**Calculated values of minimum direct gap and energy above the bulk across sheets that contain titanium**

For 10 sheets that contain titanium, the table reports the minimum direct gap and energy above the bulk. All entries come from PBE+D3(BJ) calculations that we run in VASP.

\begin{tabular}{lrrr}
\hline
crystal & form & minimum direct gap (eV) & energy above the bulk (J/m²) \\
\hline
TiPbCl6 & single layer & 2.02 & 0.19 \\
TiZnCl2O2 & 3 layers & 1.36 & 0.25 \\
Zr2HfTiS8 & single layer & 1.13 & 0.38 \\
TiSn4S10 & 2 layers & 0.97 & 0.38 \\
ZrTi3N4Cl4 & single layer & 0.84 & 0.27 \\
Ti2AsPCl2 & single layer & 0.71 & 0.42 \\
HfTi3N4Cl4 & 2 layers & 0.51 & 0.28 \\
Zr3TiSe8 & 2 layers & 0.43 & 0.44 \\
Ti2SeS3 & 2 layers & 0.29 & 0.53 \\
HfTiS4 & 3 layers & 0.29 & 0.48 \\
\hline
\end{tabular}

A larger minimum direct gap mostly goes with a lower energy above the bulk in this set. Compared with ZrTi3N4Cl4, Zr2HfTiS8 has a larger minimum direct gap (1.13 eV against 0.84 eV), yet a higher energy above the bulk (0.38 J/m² against 0.27 J/m²), contrary to the trend. The 5 crystals that contain chlorine have a mean minimum direct gap of 1.09 eV, and the remaining ones a mean minimum direct gap of 0.62 eV.